This section reports the formation energy and volume per atom of 18 crystals of space group P3m1. The values were calculated with GPAW 26.7.0, using r2SCAN. The mean atomic mass listed for each crystal is fixed by its formula rather than computed.

| crystal | mean atomic mass (u) | formation energy (eV/atom) | volume per atom (Å³) |
|---|---|---|---|
| Ga2InBi2Sb | 132 | -0.11 | 32.90 |
| In3SbAs2 | 103 | -0.33 | 30.50 |
| In3SbP2 | 88 | -0.29 | 28.56 |
| Al3GaSb2As2 | 68 | -0.37 | 26.08 |
| Ga5InSbAs5 | 80 | -0.37 | 24.77 |
| OsPbAsP | 126 | 0.14 | 24.70 |
| HgPtS2 | 115 | -0.33 | 23.81 |
| CdZnS2 | 60 | -0.88 | 22.27 |
| InHgPt | 170 | -0.31 | 22.15 |
| NaAgCl2 | 50 | -1.36 | 21.66 |
| Zn2Ga5Ge | 69 | 0.11 | 19.92 |
| ZrSi3Ge3C | 51 | -0.04 | 19.90 |
| CsMgBiH6 | 41 | 0.08 | 19.88 |
| Al3In3P2N4 | 45 | -0.46 | 16.12 |
| Al3In3PN5 | 44 | -0.60 | 14.42 |
| Nb5MoAs3C3 | 68 | -0.47 | 14.14 |
| LaScAlN3 | 42 | -1.37 | 12.46 |
| VWSi2C4 | 42 | 0.00 | 11.17 |

The mean atomic masses roughly follow the volumes per atom, with the higher mean atomic masses found mostly among the crystals of larger volume per atom. This does not hold for In3SbP2 compared with InHgPt. With a larger volume per atom, 28.56 Å³ versus 22.15 Å³, In3SbP2 nonetheless has a lower mean atomic mass, 88 u versus 170 u. Similarly, the results for NaAgCl2 and Nb5MoAs3C3 do not fit the tendency. With 21.66 Å³ and 14.14 Å³, respectively, the volume per atom is larger for NaAgCl2, but the mean atomic mass of NaAgCl2, 50 u, is lower than that of Nb5MoAs3C3, 68 u. For CdZnS2 and InHgPt, the volumes per atom agree closely (22.27 Å³ and 22.15 Å³), while the mean atomic mass is 60 u for the first and 170 u for the second. The volumes per atom range from 11.17 Å³ for VWSi2C4 to 32.90 Å³ for Ga2InBi2Sb.